**Crystals that contain yttrium compared by density, formation energy and mean nearest-neighbour distance**

For 7 crystals that contain yttrium, the table gives density, formation energy and mean nearest-neighbour distance. Everything in it was computed with MACE-MPA-0 in MACE 0.3.16.

\begin{tabular}{lrrrr}
\hline
crystal & structure & density (g/cm³) & formation energy (eV/atom) & mean nearest-neighbour distance (Å) \\
\hline
YHO2 & Pnma & 4.102 & -2.784 & 1.51 \\
K2Y2SO3 & Pm & 3.618 & -2.563 & 2.48 \\
Y2Ti2O7 & Fd-3m & 4.846 & -3.482 & 2.04 \\
YNi2Si2 & I4/mmm & 5.728 & -0.863 & 2.47 \\
Y4S3O3 & Pnc2 & 3.984 & -2.713 & 2.32 \\
KYNb2O6 & P4/mmm & 5.139 & -2.705 & 2.18 \\
YAl3P4 & Cm & 2.660 & -0.641 & 2.41 \\
\hline
\end{tabular}

There is a general tendency for the mean nearest-neighbour distance to be larger where the formation energy is higher, with some exceptions. One exception is YAl3P4 compared with K2Y2SO3: the formation energy of YAl3P4 is higher (−0.641 eV/atom against −2.563 eV/atom), but its mean nearest-neighbour distance is smaller, at 2.41 Å against 2.48 Å.